The table gives density and volume per atom for 8 crystals that contain oxygen, calculated with PET-OMat-S in UPET 0.3.1.

| crystal | structure | density (g/cm³) | volume per atom (Å³) |
|---|---|---|---|
| BaHfFe2O6 | R3 | 6.8 | 12.86 |
| ZnNiO2 | R-3m | 6.6 | 9.78 |
| CrW2MoO12 | Imm2 | 5.2 | 14.04 |
| NaZr2FeO6 | Amm2 | 4.1 | 14.39 |
| CaMnO3 | R-3 | 4.0 | 12.01 |
| HfSiGeO6 | P2 | 3.8 | 18.35 |
| HfSi3O8 | Fmm2 | 2.6 | 20.70 |
| Si3GeO8 | P3 | 2.4 | 16.63 |

Of the crystals listed, HfSi3O8 has the largest volume per atom (20.70 Å³). The smallest belongs to ZnNiO2 (9.78 Å³). A higher density tends to go with a smaller volume per atom, though not in every case. Not every pair follows the tendency. CrW2MoO12 has a higher density than CaMnO3 (5.2 g/cm³ and 4.0 g/cm³), but its volume per atom is larger (14.04 Å³ and 12.01 Å³). Heavier atoms make CrW2MoO12 denser than CaMnO3: they average 44 u, compared with 29 u. That outweighs the larger volume per atom of CrW2MoO12, since density is mean atomic mass divided by volume per atom.